# The elastic constant C11, mean nearest-neighbour distance and bulk modulus of crystals that contain tin

The table below lists the calculated elastic constant C11, mean nearest-neighbour distance and bulk modulus of 11 crystals that contain tin, obtained with r2SCAN in VASP 6.6.1.

```
crystal              C11 (GPa)  mean nearest-neighbour distance (Å)  bulk modulus (GPa)
SnNF (half-Heusler)     401.80                                 2.25                 169
Ba2TiSnO6 (P4mm)        314.26                                 2.15                 148
TiCo2Sn (Heusler)       259.60                                 2.62                 172
Si7Sn (P-4m2)           176.32                                 2.39                  88
Ti3SnC (Pm-3m)          174.24                                 2.29                 158
Ti3Sn (Cu3Au type)      145.45                                 2.94                 123
SnSe (rock salt)        137.24                                 3.01                  54
Mg4GeSn (P4/mmm)        107.44                                 2.82                  51
ThSn3 (Cu3Au type)       99.56                                 3.35                  74
CdSnP2 (I-42d)           93.03                                 2.54                  65
Cs2SnI6 (Fm-3m)          14.75                                 3.17                  10
```

Of all entries, TiCo2Sn shows the highest bulk modulus, 172 GPa, and Cs2SnI6 the lowest, 10 GPa. Looking down the table, the crystals with a higher bulk modulus mostly show a higher elastic constant C11 as well. ThSn3 does not fit this tendency: its bulk modulus is higher than that of SnSe (74 GPa against 54 GPa), yet its elastic constant C11 is lower (99.56 GPa against 137.24 GPa). We see a further exception when comparing CdSnP2 with Mg4GeSn. The bulk modulus is higher for CdSnP2 than for Mg4GeSn (65 GPa and 51 GPa), whereas the elastic constant C11 of CdSnP2, 93.03 GPa, is lower than the 107.44 GPa of Mg4GeSn. On average, the bulk modulus comes to 150 GPa for the 4 crystals that contain titanium and to 73 GPa for the others.